The table below lists the elastic constant C13, volume per atom, formation energy and elastic constant C33 of 11 crystals of space group P3m1, calculated with PBEsol in the unnamed plane-wave code.

| crystal | C13 (GPa) | volume per atom (Å³) | formation energy (eV/atom) | C33 (GPa) |
|---|---|---|---|---|
| Hg3TeS2 | 37 | 28.243 | -0.145 | 84.69 |
| Mg2ZnCdSe4 | 37 | 25.684 | -0.900 | 85.81 |
| Cd4SeS3 | 42 | 25.522 | -0.620 | 92.55 |
| Al6Sb2AsP3 | 38 | 23.539 | -0.337 | 139.52 |
| SiGe7 | 28 | 22.384 | 0.011 | 157.98 |
| Zn5CdO6 | 105 | 12.411 | -1.369 | 216.01 |
| MgZnHgO3 | 84 | 13.356 | -1.404 | 225.21 |
| HfWSi | 148 | 17.387 | 0.019 | 257.19 |
| HfTi3Al2C2 | 66 | 14.319 | -0.735 | 272.89 |
| Ga3AlN4 | 96 | 11.148 | -0.804 | 380.80 |
| ZrHf2CN2 | 160 | 11.859 | -1.625 | 460.86 |

There is a general tendency for the volume per atom to be smaller in crystals with a higher elastic constant C33. The tendency does not hold for HfWSi and Zn5CdO6: with 257.19 GPa the elastic constant C33 of HfWSi is higher than the 216.01 GPa of Zn5CdO6, while the volume per atom of HfWSi, 17.387 Å³, is larger than that of Zn5CdO6, 12.411 Å³. At the two ends of the range in elastic constant C33 are Hg3TeS2, with 84.69 GPa, and ZrHf2CN2, with 460.86 GPa. The 3 crystals that contain hafnium have a mean elastic constant C33 of 330.31 GPa, compared with 172.82 GPa for the remaining ones.